# Computed maximum shift of a host atom and defect formation energy, point defects in crystals that contain zirconium

This table gives calculated maximum shift of a host atom and defect formation energy of 18 point defects in crystals that contain zirconium. The calculations were done with MACE-MPA-0 in MACE.

| crystal | crystal structure | defect | max. shift of a host atom (Å) | defect formation energy (eV) |
|---|---|---|---|---|
| Zr2HfTiSi8 | Cm | Zr vacancy (site 2 of 2), cell of 35 atoms | 0.218 | 3.76 |
| ZrHfTi4N6 | C2/m | O interstitial, cell of 25 atoms | 0.242 | 0.77 |
| Zr2Al4C5 | R-3m | C vacancy (next to 3 Al and 3 Zr), cell of 43 atoms | 0.154 | 0.65 |
| ZrHf3C2N2 | Pmm2 | Hf vacancy (site 3 of 3), cell of 31 atoms | 0.122 | 4.77 |
| Zr3Hg | Pm-3n | Zr vacancy, cell of 31 atoms | 0.288 | 1.75 |
| ZrC | rock salt | C vacancy, cell of 31 atoms | 0.097 | 0.91 |
| Zr | hcp | H interstitial, cell of 37 atoms | 0.028 | -0.57 |
| ZrP | rock salt | Zr vacancy, cell of 31 atoms | 0.102 | -0.18 |
| ZrRuP | P-62m | P-on-Ru antisite, cell of 27 atoms | 0.337 | 1.25 |
| ZrW2 | cubic Laves | Zr-on-W antisite, cell of 24 atoms | 0.072 | 1.70 |
| BaZrO3 | I4/mcm | Zr vacancy, cell of 29 atoms | 0.102 | 15.49 |
| Zr2HfSiO8 | Cmmm | Zr-on-Hf antisite, cell of 48 atoms | 0.029 | 0.59 |
| SrSc2ZrO6 | Pmc2_1 | O vacancy (site 4 of 4), cell of 39 atoms | 0.243 | 5.51 |
| ZrTiNbN3 | Imm2 | N vacancy (site 1 of 3), cell of 29 atoms | 0.138 | 1.97 |
| ZrTiSi4 | Amm2 | Zr interstitial, cell of 31 atoms | 3.996 | 3.64 |
| Zr3HfO8 | P-42m | Zr interstitial, cell of 25 atoms | 0.247 | 4.53 |
| ZrAs | rock salt | O interstitial, cell of 33 atoms | 0.390 | -2.30 |
| Ba2ZrTiO6 | Fm-3m | O vacancy, cell of 39 atoms | 0.127 | 5.18 |

No crystal in the table exceeds the defect formation energy of the Zr vacancy in BaZrO3, 15.49 eV, and none falls below that of the O interstitial in ZrAs, -2.30 eV. No consistent trend connects the maximum shifts of a host atom to the defect formation energies in this set.

The energies refer to neutral defects and to atoms taken from or returned to the pure elements.